# Table of electron affinity, ionisation energy and band gap for films with (110) faces

VASP was used with optB86b-vdW for all entries. The table holds electron affinity, ionisation energy and band gap. It covers 9 films with (110) faces. The structures came from an earlier relaxation. That relaxation used PBE.

```
crystal        crystal structure              film  electron affinity (eV)  ionisation energy (eV)  band gap (eV)
KI(110)                CsCl type            15.4 Å                   2.211                    5.15           2.93
SiGe(110)            zinc blende   9.9 Å, H-capped                   3.556                    4.69           1.13
SiGeSn2(110)                Imm2  12.4 Å, H-capped                   4.223                    4.77           0.55
CuCl(110)            zinc blende             9.6 Å                   4.313                    5.41           1.09
GaCuSe2(110)               I-42d            10.1 Å                   4.461                    5.32           0.86
InP(110)             zinc blende            16.8 Å                   4.477                    5.30           0.82
ZnGeAs2(110)               I-42d             4.1 Å                   4.514                    5.48           0.97
ZnGeP2(110)                I-42d             9.7 Å                   4.726                    5.48           0.75
In2Ge2O7(110)               C2/m            16.0 Å                   6.125                    7.55           1.42
```

The ionisation energy tends to follow the electron affinity. Crystals whose electron affinity is larger mostly have an ionisation energy that is higher. Not every pair fits. InP(110) has the larger electron affinity, 4.477 eV compared with 4.313 eV for CuCl(110). Its ionisation energy, 5.30 eV, is lower than the 5.41 eV of CuCl(110). Among these crystals, In2Ge2O7(110) has the highest ionisation energy. SiGe(110) has the lowest one.